### Results for crystals of space group P3m1 that contain sulfur: density of states near the Fermi level and mean nearest-neighbour distance

The following table holds results for 7 crystals of space group P3m1 that contain sulfur, namely their density of states near the Fermi level and mean nearest-neighbour distance. These were computed with PBE+D3(BJ) in the unnamed plane-wave code.

```
crystal    DOS within 0.2 eV of the Fermi level (states/eV per atom)  mean nearest-neighbour distance (Å)
TaSnSeS3                                                         0.4                                 2.56
Sn2TeSe2S                                                        0.5                                 2.77
NbPtSe3S                                                         0.5                                 2.52
NbSnSeS3                                                         0.5                                 2.56
V2TeS3                                                           0.6                                 2.40
NbVSe2S2                                                         0.6                                 2.45
TaReSeS3                                                         0.7                                 2.44
```

Of the crystals in the table, Sn2TeSe2S has the largest mean nearest-neighbour distance, at 2.77 Å, and V2TeS3 has the smallest, at 2.40 Å. As a general tendency, the density of states near the Fermi level and the mean nearest-neighbour distance move in opposite directions: crystals whose density of states near the Fermi level is higher usually have a smaller mean nearest-neighbour distance. This does not hold for Sn2TeSe2S and TaSnSeS3. Although Sn2TeSe2S has the higher density of states near the Fermi level of the two (0.5 states/eV per atom against 0.4 states/eV per atom), its mean nearest-neighbour distance is larger, at 2.77 Å against 2.56 Å.